For 16 crystals that contain bismuth we calculated the Young's modulus, minimum direct gap, elastic constant C12 and elastic constant C44 with PBEsol, running VASP 6.6.1, and the results are summarised below.

| crystal | structure | Young's modulus (GPa) | minimum direct gap (eV) | C12 (GPa) | C44 (GPa) |
|---|---|---|---|---|---|
| ScBiH6 | Fm-3m | 40 | 1.8 | 2.51 | 3.54 |
| BiVO4 | P4/nbm | 128 | 1.4 | 92.89 | 54.88 |
| Li6BiSb | R-3m | 61 | 1.2 | 12.97 | 22.20 |
| NbFeBi | half-Heusler | 165 | 1.3 | 95.43 | 43.84 |
| GaInBi2O6 | P-6m2 | 117 | 1.9 | 126.93 | 67.59 |
| LiBiSe2 | R-3m | 62 | 0.9 | 27.05 | 23.54 |
| Al3BiO6 | R3 | 247 | 2.8 | 145.17 | 82.79 |
| NaBiO3 | R3c | 144 | 0.5 | 61.52 | 67.15 |
| Ba2Ca2BiSbS | I4mm | 59 | 0.4 | 13.73 | 15.41 |
| AgBiSe2 | R-3m | 60 | 1.5 | 53.46 | 24.18 |
| RbMgBi | P4/nmm | 31 | 0.4 | 7.31 | 9.23 |
| Li7BiO6 | R3 | 128 | 2.3 | 51.24 | 61.35 |
| GaCu2BiO4 | P-3m1 | 72 | 1.2 | 75.41 | 17.61 |
| NbRuBi | half-Heusler | 143 | 1.5 | 124.72 | 46.21 |
| Cs3Bi | Fm-3m | 13 | 0.8 | 9.26 | 10.15 |
| LiBiTe2 | R-3m | 51 | 1.0 | 19.75 | 21.56 |

At the top end, Al3BiO6 reaches a Young's modulus of 247 GPa, and at the bottom end Cs3Bi has 13 GPa. In most cases a crystal with a higher Young's modulus also has a higher elastic constant C12. The tendency does not hold for NaBiO3 against GaInBi2O6: the Young's modulus is higher for NaBiO3 (144 GPa against 117 GPa), whereas its elastic constant C12 is lower (61.52 GPa against 126.93 GPa).